The following table covers 12 crystals that contain sulfur. The minimum optical phonon frequency and maximum zone-centre phonon frequency without LO shift given there were calculated in UPET with PET-OMat-S.

| crystal | structure | min. optical phonon at Γ (cm⁻¹) | max. phonon at Γ, no LO shift (cm⁻¹) |
|---|---|---|---|
| ZnCoGe2S4 | P4/mmm | -200 | 456 |
| MgPb2SeS2 | Imm2 | -126 | 234 |
| Ge3Se2S | C2/m | -122 | 208 |
| ZnSnSeS | P4/mmm | -105 | 139 |
| Nb3SnS8 | P-4m2 | -100 | 371 |
| MgSn3S4 | Pm-3m | -95 | 135 |
| InAuS2 | I-42d | -32 | 290 |
| NaAgH2S2 | Pccm | -26 | 2612 |
| BaAg2SnS4 | C2/m | 41 | 248 |
| CsCu3S2 | C2/m | 43 | 312 |
| NiCu3Se2S2 | Cmm2 | 67 | 304 |
| MgZnSeS | P3m1 | 70 | 333 |

There is no evident connection between the minimum optical phonon frequency and the maximum zone-centre phonon frequency without LO shift among these crystals. Of the crystals in the table, MgZnSeS has the highest minimum optical phonon frequency, at 70 cm⁻¹, and ZnCoGe2S4 has the lowest minimum optical phonon frequency, at -200 cm⁻¹.

Regarding the phonon frequencies listed in the table, please read any negative entry as an imaginary frequency. Such a mode means the structure, as given, is not stable.